# Computed values for crystals that contain cobalt: mean nearest-neighbour distance, shear modulus and bulk modulus

The following table gives calculated values for 11 crystals that contain cobalt: the mean nearest-neighbour distance, shear modulus and bulk modulus, obtained with EAM in LAMMPS 22 Jul 2025. The mean atomic mass in the table is fixed by the formula of each crystal, so no calculation is needed for it.

```
crystal       structure  mean atomic mass (u)  mean nearest-neighbour distance (Å)  shear modulus (GPa)  bulk modulus (GPa)
CoPt          NiAs type                127.01                                 2.61                 66.1                 233
CoNiPd2            Pmm2                 82.62                                 2.57                 50.2                 174
Co6NiPt          P4/mmm                 75.92                                 2.51                 59.3                 181
Co3Ag              Pmmn                 71.17                                 2.55                 44.5                 159
Co3Pd        Cu3Au type                 70.80                                 2.59                 58.6                 174
FeCoNi9Pt          P3m1                 69.84                                 2.48                 75.2                 187
Fe2CoPd            Cmcm                 69.26                                 2.48                 58.0                 180
Fe2Co3Ni3Pd        P31m                 63.44                                 2.50                 55.2                 157
Co3NiCu4             C2                 61.21                                 2.50                 64.8                 141
Fe2Co3Ni           P3m1                 57.86                                 2.51                 48.9                 150
Ti2CoCu          P4/mmm                 54.55                                 2.65                 32.3                 121
```

The highest bulk modulus belongs to CoPt, at 233 GPa. The lowest bulk modulus belongs to Ti2CoCu, at 121 GPa. Crystals with a higher mean atomic mass tend to have a higher bulk modulus as well, though not without exception. Not every pair follows the tendency. CoNiPd2 has the higher mean atomic mass (82.62 u, compared with 69.84 u for FeCoNi9Pt), yet its bulk modulus is lower (174 GPa, compared with 187 GPa).